**On the volume per atom and density of states near the Fermi level of crystals that contain nitrogen**

PBE calculations in VASP give the volume per atom and density of states near the Fermi level shown below for 11 crystals that contain nitrogen. Unlike the other columns, the mean atomic mass follows from the formula alone.

| crystal | structure | volume per atom (Å³) | mean atomic mass (u) | DOS within 0.2 eV of the Fermi level (states/eV per atom) |
|---|---|---|---|---|
| CrFeCN | P3m1 | 9.6 | 33.46 | 0.719 |
| TiNbVN3 | P3m1 | 9.8 | 38.96 | 0.447 |
| ZrTiCrN3 | P3m1 | 10.2 | 38.85 | 0.400 |
| HfTiMoN3 | P3m1 | 10.5 | 60.72 | 0.530 |
| Ta2Mo3CN4 | P3m1 | 10.6 | 71.78 | 0.435 |
| Hf2Ti2NbN5 | R3m | 10.7 | 61.57 | 0.370 |
| ZrHf3N4 | C2/m | 11.8 | 85.34 | 0.319 |
| WMo3N2 | Imm2 | 12.3 | 83.28 | 0.553 |
| Ti2PN | R-3m | 12.4 | 35.18 | 0.395 |
| Ga2InSbN2 | P3m1 | 17.7 | 67.34 | 0.239 |
| GaSbAsN | P3m1 | 20.6 | 70.10 | 0.300 |

Values of volume per atom run from 9.6 Å³ (CrFeCN) up to 20.6 Å³ (GaSbAsN). A higher density of states near the Fermi level mostly goes with a smaller volume per atom. This does not hold for WMo3N2 and ZrTiCrN3. Although WMo3N2 has the higher density of states near the Fermi level (0.553 states/eV per atom against 0.400 states/eV per atom), its volume per atom of 12.3 Å³ is larger than the 10.2 Å³ of ZrTiCrN3.